Mean nearest-neighbour distance and density of crystals of space group P3m1

This file holds mean nearest-neighbour distance and density for 13 crystals of space group P3m1. The values come from RPBE calculations run in SIESTA 5.4.2. Note on mean atomic mass: it is derived from the formula alone.

| crystal | mean atomic mass (u) | mean nearest-neighbour distance (Å) | density (g/cm³) |
|---|---|---|---|
| ZnCd3Se2S2 | 78.1 | 2.5675 | 4.78 |
| BeCdSeS | 58.1 | 2.3433 | 4.35 |
| Al2GaSbAs2 | 65.9 | 2.5469 | 4.08 |
| In3SbAsP | 95.4 | 2.6980 | 4.94 |
| AlBP2 | 24.9 | 2.1130 | 2.50 |
| Na3Li3Sb2 | 41.7 | 2.9957 | 2.64 |
| InNiCu | 79.0 | 2.6072 | 8.49 |
| Cd3HgSe2S2 | 95.0 | 2.6301 | 5.48 |
| Si5C | 25.4 | 2.1532 | 2.44 |
| CuAg2Bi | 122.1 | 2.8422 | 9.43 |
| Ga3SbAsP | 72.8 | 2.5099 | 4.64 |
| Si2Ge | 42.9 | 2.4217 | 3.20 |
| Al3SbAsP | 51.4 | 2.4887 | 3.38 |

The table shows a trend. Where the mean atomic mass is higher, the mean nearest-neighbour distance is mostly larger. Compare ZnCd3Se2S2 and Na3Li3Sb2. ZnCd3Se2S2 has the higher mean atomic mass, 78.1 u against 41.7 u. But its mean nearest-neighbour distance is smaller, 2.5675 Å against 2.9957 Å. The mean nearest-neighbour distance is largest for Na3Li3Sb2 and smallest for AlBP2. The values are 2.9957 Å and 2.1130 Å. Volumes from RPBE are usually a little larger than measured. Densities are therefore slightly too low.